This section looks at 13 crystals that contain nickel. For each of them, the minimum optical phonon frequency, elastic constant C33 and elastic constant C13 were calculated with PET-OMat-S, using UPET.

| crystal | min. optical phonon at Γ (cm⁻¹) | C33 (GPa) | C13 (GPa) |
|---|---|---|---|
| NiIrRu2 (P3m1) | 102.0 | 490 | 163 |
| In2Ni2Pd (P3m1) | 55.2 | 197 | 63 |
| NiRuSi2 (P4/mmm) | 108.3 | 302 | 174 |
| Li3Ni3RuO8 (R-3m) | 123.3 | 131 | 38 |
| Ni3Ge2 (P-6m2) | 94.6 | 275 | 94 |
| CdNi2Cu2Ge (P-6m2) | -42.8 | 244 | 71 |
| CrNi4 (I4/m) | 201.2 | 283 | 165 |
| ThNi2 (P6/mmm) | 87.5 | 116 | 84 |
| CoNi6Pt (R-3m) | 57.5 | 377 | 113 |
| Ni3IrSi2 (P-3m1) | 109.1 | 342 | 144 |
| CoNi7Si4 (P-3m1) | 78.9 | 312 | 117 |
| FeNi3Pt4 (P-4m2) | 78.7 | 313 | 169 |
| NiPd2IrGe2 (P-4m2) | 63.0 | 296 | 131 |

There is a general tendency for the elastic constant C33 and the elastic constant C13 to rise together, so a higher elastic constant C33 usually comes with a higher elastic constant C13. CoNi6Pt and CrNi4 go against this tendency. CoNi6Pt has the higher elastic constant C33 of the two (377 GPa against 283 GPa), but its elastic constant C13 (113 GPa) is lower than that of CrNi4 (165 GPa). Some of the phonon frequencies in the table are listed as negative numbers. These represent imaginary frequencies, and they show that the structure is not stable in the form given here.